Calculated minimum direct gap, density and effective electron mass of crystals of two elements

The table below lists the minimum direct gap, density and effective electron mass of 8 crystals of two elements, all calculated with r2SCAN+rVV10 in VASP 6.6.1.

```
crystal  structure  minimum direct gap (eV)  density (g/cm³)  electron mass (mₑ)
Ta2O5           Cm                     3.65             8.24                 2.4
MoCl6        Im-3m                     1.67             2.16                 2.4
ZrO2        P2_1/c                     4.19             5.83                 1.4
HgO           Pnma                     1.74            11.17                 1.1
HfS2      P4_2/nmc                     1.08             6.67                 0.5
SrO         P4/nmm                     4.21             5.29                 0.4
GeO2          Pbcn                     2.64             6.30                 0.2
Ge3N4        I-43d                     2.31             5.69                 0.2
```

Looking down the density column, the largest value belongs to HgO (11.17 g/cm³) and the smallest to MoCl6 (2.16 g/cm³). The minimum direct gap does not follow the density in any clear way for these crystals. Of the crystals in the table, 5 contain oxygen. Their mean density is 7.37 g/cm³, compared with 4.84 g/cm³ for all the others.